Calculated density, formation energy, mean nearest-neighbour distance and maximum atomic spin moment of crystals that contain tellurium

Calculations with PBE+D3(BJ) in VASP provided the density, formation energy, mean nearest-neighbour distance and maximum atomic spin moment of 11 crystals that contain tellurium, which are summarized in the table below.

```
crystal            density (g/cm³)  formation energy (eV/atom)  mean nearest-neighbour distance (Å)  max. spin moment of an atom (μB)
VPt2Te6 (C2/m)               9.044                       -0.31                                 2.70                               1.8
TiPtTe4 (P2/m)               8.191                       -0.43                                 2.72                               0.2
HfVTe4 (P2/m)                7.828                       -0.53                                 2.76                               1.4
TiWTe2S2 (P-6m2)             7.410                       -0.66                                 2.60                               0.2
Fe4Te3Se (P4mm)              7.265                       -0.11                                 2.49                               2.0
VRhGe2Te6 (R3)               6.840                       -0.18                                 2.60                               2.0
PrBiTe2Cl2 (P4mm)            6.840                       -1.27                                 2.92                               1.9
VMn2SbTe5 (P3m1)             6.726                       -0.14                                 2.82                               4.1
Cr2SiGeTe6 (R3)              6.098                       -0.18                                 2.55                               3.0
CrSiTe3 (R-3)                5.875                       -0.19                                 2.52                               3.0
Fe4TeS3 (P4mm)               5.585                       -0.45                                 2.19                               0.2
```

When the crystals are compared pairwise, the one with the larger maximum atomic spin moment mostly has the higher formation energy too. Against this trend, PrBiTe2Cl2 has a larger maximum atomic spin moment than TiPtTe4 (1.9 μB versus 0.2 μB), and still the formation energy of PrBiTe2Cl2 is lower: -1.27 eV/atom against -0.43 eV/atom.

These calculations say nothing about whether all of the crystals can be made, and some of them have so far been described only on paper.